The table lists the net spin moment per atom and formation energy of 10 crystals of space group C2/m. All values were calculated with PBE+U in VASP 6.6.1.

| crystal | net moment per atom (μB) | formation energy (eV/atom) |
|---|---|---|
| Li6EuAl6 | 0.000 | -0.166 |
| Cs2K2Fe3O6 | 0.000 | -1.598 |
| MnNiW2O8 | 0.583 | -1.976 |
| Zn2Cr3SbO8 | 0.214 | -2.002 |
| Li3Cr2FeO6 | 0.000 | -2.263 |
| Rb2V8O17 | 0.296 | -2.441 |
| YFeGe2O7 | 0.000 | -2.486 |
| Ti7Cr2Tl2O19 | 0.189 | -2.883 |
| K2Ti6V2O17 | 0.074 | -3.145 |
| Li2Hf2MnF14 | 0.158 | -3.460 |

For these crystals, the net spin moment per atom cannot be told from the formation energy. No clear relation is found. MnNiW2O8 and Zn2Cr3SbO8 have nearly the same formation energy: -1.976 eV/atom and -2.002 eV/atom. Their net spin moment per atom differs clearly, 0.583 μB against 0.214 μB.